For 10 point defects in crystals that contain zinc I ran PBEsol calculations in VASP. The table gives the resulting maximum atomic spin moment and maximum gap near the Fermi level.

\begin{tabular}{lrrrr}
\hline
crystal & crystal structure & defect & max. spin moment of an atom (μB) & max. gap near the Fermi level (eV) \\
\hline
CaZnF4 & I4\_1/a & Zn vacancy, cell of 23 atoms & 0.17 & 5.78 \\
Mg3ZnO4 & C2/m & Zn vacancy, cell of 31 atoms & 0.14 & 3.58 \\
Mg5ZnO6 & Cm & Mg vacancy (site 5 of 5), cell of 35 atoms & 0.17 & 2.73 \\
MgZnO2 & R-3m & N-doped, −3\% biaxial strain in the (0001) plane, cell of 28 atoms & 0.33 & 2.36 \\
MgZn2O3 & P-3m1 & Zn vacancy, cell of 23 atoms & 0.24 & 2.11 \\
Mg3Zn2O5 & R-3m & N-doped, cell of 40 atoms & 0.37 & 2.10 \\
MgZnGeO4 & Imma & Mg vacancy, cell of 27 atoms & 0.32 & 2.05 \\
ZnAl4CdO8 & Cm & Al vacancy (site 2 of 4), cell of 27 atoms & 0.34 & 1.93 \\
ZnSiN2 & R3m & Ge-doped, −1.2\% biaxial strain in the (0001) plane, cell of 28 atoms & 0.24 & 1.09 \\
Mg3Zn3Se4S2 & P-4m2 & 16.7\% Fe & 3.22 & 0.51 \\
\hline
\end{tabular}

The maximum atomic spin moment and the maximum gap near the Fermi level tend to move in opposite directions here. N-doped Mg3Zn2O5 and Ge-doped ZnSiN2 go against this. N-doped Mg3Zn2O5 has the larger maximum atomic spin moment (0.37 μB against 0.24 μB), yet its maximum gap near the Fermi level is larger: 2.10 eV against 1.09 eV. Of all entries, the Zn vacancy in CaZnF4 has the largest maximum gap near the Fermi level (5.78 eV) and Mg3Zn3Se4S2 with 16.7% Fe the smallest (0.51 eV).